# Calculated values of defect formation energy and maximum shift of a host atom across point defects in crystals that contain hafnium

The table below lists the defect formation energy and maximum shift of a host atom of 11 point defects in crystals that contain hafnium, calculated with PET-OMat-S in UPET.

```json
[
  {"crystal": "Hf8C5", "crystal structure": "R-3m", "defect": "C vacancy (site 3 of 3), cell of 25 atoms", "defect formation energy (eV)": 2.194, "max. shift of a host atom (Å)": 0.1},
  {"crystal": "Hf2S", "crystal structure": "P6_3/mmc", "defect": "S vacancy, cell of 23 atoms", "defect formation energy (eV)": 4.180, "max. shift of a host atom (Å)": 0.1},
  {"crystal": "HfC", "crystal structure": "rock salt", "defect": "C vacancy, cell of 31 atoms", "defect formation energy (eV)": -0.755, "max. shift of a host atom (Å)": 0.1},
  {"crystal": "HfOs", "crystal structure": "R-3m", "defect": "Hf vacancy, +2% biaxial strain in the (111) plane, cell of 31 atoms", "defect formation energy (eV)": 5.194, "max. shift of a host atom (Å)": 0.1},
  {"crystal": "ZrHfC2", "crystal structure": "R-3m", "defect": "Hf vacancy, cell of 27 atoms", "defect formation energy (eV)": 9.028, "max. shift of a host atom (Å)": 0.1},
  {"crystal": "Hf2GaSb3", "crystal structure": "P-4m2", "defect": "Sb-on-Hf antisite, cell of 24 atoms", "defect formation energy (eV)": 2.998, "max. shift of a host atom (Å)": 0.2},
  {"crystal": "HfPtSi", "crystal structure": "Pnma", "defect": "Pt-on-Si antisite, cell of 24 atoms", "defect formation energy (eV)": 0.776, "max. shift of a host atom (Å)": 0.2},
  {"crystal": "HfTiSi3Ge", "crystal structure": "C2", "defect": "B interstitial, cell of 37 atoms", "defect formation energy (eV)": 0.970, "max. shift of a host atom (Å)": 0.3},
  {"crystal": "Ca2ZrHfS6", "crystal structure": "R3", "defect": "Zr interstitial, cell of 31 atoms", "defect formation energy (eV)": -1.037, "max. shift of a host atom (Å)": 0.4},
  {"crystal": "ZrHf3O8", "crystal structure": "P2/m", "defect": "Hf vacancy (site 1 of 2), cell of 23 atoms", "defect formation energy (eV)": 16.974, "max. shift of a host atom (Å)": 0.5},
  {"crystal": "Zr4HfC2N3", "crystal structure": "Cm", "defect": "Zr interstitial, cell of 31 atoms", "defect formation energy (eV)": 10.500, "max. shift of a host atom (Å)": 1.3}
]
```

In this table, the defect formation energy and the maximum shift of a host atom show no clear relationship. In terms of defect formation energy, the extremes are the Hf vacancy in ZrHf3O8 (16.974 eV) and the Zr interstitial in Ca2ZrHfS6 (−1.037 eV). The defects are neutral, and their energies are for atoms exchanged with the pure elements.